Calculated density and volume per atom of crystals that contain chromium

For this report I calculated the density and volume per atom of 10 crystals that contain chromium with PET-OMat-S, using UPET, and the results are collected in the table. I added the mean atomic mass for comparison. It is taken from the formula and is not an output of the calculations.

```
crystal            density (g/cm³)  volume per atom (Å³)  mean atomic mass (u)
CrSeO6 (Pmma)                  3.0                  15.9                 28.37
VCrO3 (R3c)                    4.8                  10.5                 30.19
VCrB2 (C2/m)                   5.9                   8.7                 31.14
Zr2Ti2CrN5 (Immm)              6.2                  10.7                 40.02
Cr4AlGaC2 (P-6m2)              6.1                  11.1                 41.09
Cr2GeC (P6_3/mmc)              7.0                  11.2                 47.16
CrPdO2 (R-3m)                  6.7                  11.9                 47.60
CrNi3 (R-3m)                   8.7                  10.9                 57.02
CrWN2 (Pmm2)                  11.7                   9.3                 65.96
CrW2N3 (Cm)                   13.1                   9.7                 76.95
```

When I compared the density with the mean atomic mass, a higher density was most of the time linked to a higher mean atomic mass. For Zr2Ti2CrN5 and Cr4AlGaC2, the relation is reversed. The density of Zr2Ti2CrN5 is higher (6.2 g/cm³ against 6.1 g/cm³), but its mean atomic mass is lower (40.02 u against 41.09 u). To get the density, I divided the mean atomic mass in u by the volume per atom in Å³ and multiplied the result by 1.6605, which gives g/cm³. The mean density is 10.3 g/cm³ among the 3 crystals that contain nitrogen and 6.0 g/cm³ among those that do not.